## Computed maximum atomic spin moment and maximum gap near the Fermi level for a set of point defects in crystals that contain oxygen

The following table holds the maximum atomic spin moment and maximum gap near the Fermi level of 11 point defects in crystals that contain oxygen. The values come from calculations in the unnamed code with r2SCAN+rVV10. Before these calculations, all structures had been relaxed with PBEsol.

```
crystal     crystal structure                                                                   defect  max. spin moment of an atom (μB)  max. gap near the Fermi level (eV)
SiO2                   P6_322                                                B-doped, cell of 36 atoms                             0.173                               5.633
AlGaCu2O4                C2/m  Cu vacancy, +2.4% biaxial strain in the (10-10) plane, cell of 31 atoms                             0.189                               1.492
ScAl3O6                    R3                                                F-doped, cell of 40 atoms                             0.217                               5.667
YNbGe2O8                  I-4                        Nb-on-Ge antisite (site 2 of 2), cell of 24 atoms                             0.256                               2.921
ZrHfO4                   Pmmn                                               Ta-doped, cell of 48 atoms                             0.373                               4.201
ZrO2                 P4_2/mnm                                             Zr vacancy, cell of 23 atoms                             1.058                               2.187
NiSb2O4              P4_2/mbc                                             Ni vacancy, cell of 27 atoms                             1.600                               0.610
KAgO                   I4/mmm                                               Co-doped, cell of 36 atoms                             1.710                               0.843
V2Mn2O7                  C2/m                                             Mn vacancy, cell of 32 atoms                             3.818                               0.267
Fe2TeSO8F2                 C2                                               Mg-doped, cell of 28 atoms                             3.904                               0.679
Mg3MnO4                  C2/m                      O vacancy (next to 5 Mg and 1 Mn), cell of 31 atoms                             4.158                               1.519
```

The maximum atomic spin moment and the maximum gap near the Fermi level tend to move in opposite directions: where the maximum atomic spin moment is larger, the maximum gap near the Fermi level is mostly smaller. The tendency does not hold for the O vacancy in Mg3MnO4 compared with the Ni vacancy in NiSb2O4. Although the maximum atomic spin moment of the O vacancy in Mg3MnO4 is larger, at 4.158 μB against 1.600 μB, its maximum gap near the Fermi level of 1.519 eV is larger than the 0.610 eV of the Ni vacancy in NiSb2O4.

The comparison of Ta-doped ZrHfO4 with the Cu vacancy in AlGaCu2O4 gives a further exception. Although the maximum atomic spin moment of Ta-doped ZrHfO4 is larger (0.373 μB against 0.189 μB), its maximum gap near the Fermi level is larger than that of the Cu vacancy in AlGaCu2O4 (4.201 eV against 1.492 eV). The maximum atomic spin moment ranges from 0.173 μB for B-doped SiO2 to 4.158 μB for the O vacancy in Mg3MnO4.